# Calculated minimum optical phonon frequency, shear modulus and density of crystals that contain gallium

Here we compare 14 crystals that contain gallium in terms of their minimum optical phonon frequency, shear modulus and density. The values were computed with PET-OMat-S, using UPET 0.3.1.

| crystal | min. optical phonon at Γ (cm⁻¹) | shear modulus (GPa) | density (g/cm³) |
|---|---|---|---|
| Mn2Al2GaSi (P4mm) | 140 | 60.5 | 5.007 |
| MnGa2O4 (spinel) | 127 | 48.1 | 5.415 |
| Nb3Cr3Ga2 (Pmm2) | 111 | 72.2 | 7.904 |
| Mn3Ga2Co3N2 (Pmmm) | 75 | 82.8 | 7.952 |
| NbMnGa2 (Pmn2_1) | 74 | 43.6 | 7.808 |
| Ga4InN5 (R3m) | 70 | 91.0 | 6.115 |
| Al2Ga3Sb3P2 (Cm) | 52 | 34.1 | 4.410 |
| GaIn5P6 (Pm) | 48 | 32.6 | 4.510 |
| GaInBiP (Pmm2) | 45 | 15.8 | 5.933 |
| LiGaTeS (Aem2) | 40 | 17.1 | 3.850 |
| Al2Ga2In3P7 (R3m) | 35 | 37.9 | 3.862 |
| CaScGa8 (C2/m) | 34 | 17.4 | 5.357 |
| GaIn3Bi3As (Pmm2) | 21 | 16.7 | 6.468 |
| GaInSbN (P4/mmm) | -327 | 33.9 | 6.985 |

- In this set, no crystal exceeds Ga4InN5 in shear modulus (91.0 GPa), and none falls below GaInBiP (15.8 GPa).
- As a rule, crystals with a higher minimum optical phonon frequency also tend to have a higher shear modulus, though the tendency is not strict.
- A counterexample is provided by GaInBiP and GaInSbN. With a minimum optical phonon frequency of 45 cm⁻¹, GaInBiP lies above GaInSbN at -327 cm⁻¹, but its shear modulus, at 15.8 GPa, is lower than the 33.9 GPa found for GaInSbN.
- For the 3 crystals that contain nitrogen, the shear modulus averages 69.2 GPa. The other crystals in the table average 36.0 GPa.

One point about the table is easily missed by newcomers: a negative frequency denotes an imaginary one, and an imaginary frequency means the structure cannot be stable in this form.